## Table of computed transverse speed of sound, elastic constant C44 and mean nearest-neighbour distance for crystals of two elements

Listed below are 14 crystals of two elements together with their transverse speed of sound, elastic constant C44 and mean nearest-neighbour distance. These quantities were computed with PBEsol, and the calculations were run in GPAW 26.7.0.

| crystal | transverse speed of sound (km/s) | C44 (GPa) | mean nearest-neighbour distance (Å) |
|---|---|---|---|
| InTe (I4/mcm) | 1.598 | 18.6 | 2.99 |
| PdBi2 (I4/mmm) | 1.301 | 18.0 | 2.95 |
| HfPt (CsCl type) | 1.404 | 52.6 | 2.85 |
| Li3Ag (P6_3/mmc) | 2.076 | 13.5 | 2.78 |
| In4Pt (Im-3m) | 1.982 | 39.8 | 2.71 |
| TlAs (zinc blende) | 1.624 | 28.1 | 2.69 |
| NiAs (NiAs type) | 2.553 | 63.6 | 2.42 |
| CoGe (P2_13) | 3.103 | 96.6 | 2.36 |
| SiSe2 (P3_221) | 1.624 | 19.1 | 2.31 |
| OsB2 (P6_3/mmc) | 3.873 | 228.5 | 1.97 |
| BP (zinc blende) | 7.372 | 187.4 | 1.96 |
| GeO2 (P4_12_12) | 2.412 | 42.9 | 1.77 |
| SiO2 (I-4m2) | 4.324 | 28.2 | 1.63 |
| MoN2 (P6_3/mmc) | 5.444 | 224.4 | 1.61 |

In general, the mean nearest-neighbour distance tends to be smaller where the transverse speed of sound is higher. Li3Ag and SiSe2 do not follow the tendency. The transverse speed of sound is 2.076 km/s for Li3Ag and 1.624 km/s for SiSe2, so higher for Li3Ag, while the mean nearest-neighbour distance of Li3Ag (2.78 Å) is larger than that of SiSe2 (2.31 Å). A further exception is found for CoGe and GeO2: CoGe has the higher transverse speed of sound of the two (3.103 km/s against 2.412 km/s), yet its mean nearest-neighbour distance of 2.36 Å is larger than that of GeO2 (1.77 Å).